Calculated lattice parameter a, density and minimum direct gap of crystals with the rock-salt structure

For 17 crystals with the rock-salt structure, the following table gives the lattice parameter a, density and minimum direct gap as calculated with SCAN in GPAW 26.7.0.

| crystal | a (Å) | density (g/cm³) | minimum direct gap (eV) |
|---|---|---|---|
| InN | 4.647 | 8.5 | 1.26 |
| ScN | 4.492 | 4.3 | 1.34 |
| TlF | 5.538 | 8.7 | 2.25 |
| BaSe | 6.653 | 4.9 | 2.55 |
| ZnO | 4.261 | 7.0 | 2.99 |
| AgBr | 5.779 | 6.5 | 3.12 |
| GaN | 4.226 | 7.4 | 3.13 |
| BeSe | 4.913 | 4.9 | 3.57 |
| SrO | 5.160 | 5.0 | 3.89 |
| NaI | 6.437 | 3.7 | 4.42 |
| KI | 7.053 | 3.1 | 4.59 |
| NaH | 4.779 | 1.5 | 5.24 |
| MgO | 4.203 | 3.6 | 5.69 |
| LiBr | 5.481 | 3.5 | 5.88 |
| AlN | 4.038 | 4.1 | 6.49 |
| KF | 5.279 | 2.6 | 6.95 |
| LiF | 4.012 | 2.7 | 10.07 |

We find no clear connection between the lattice parameter a and the minimum direct gap of these crystals.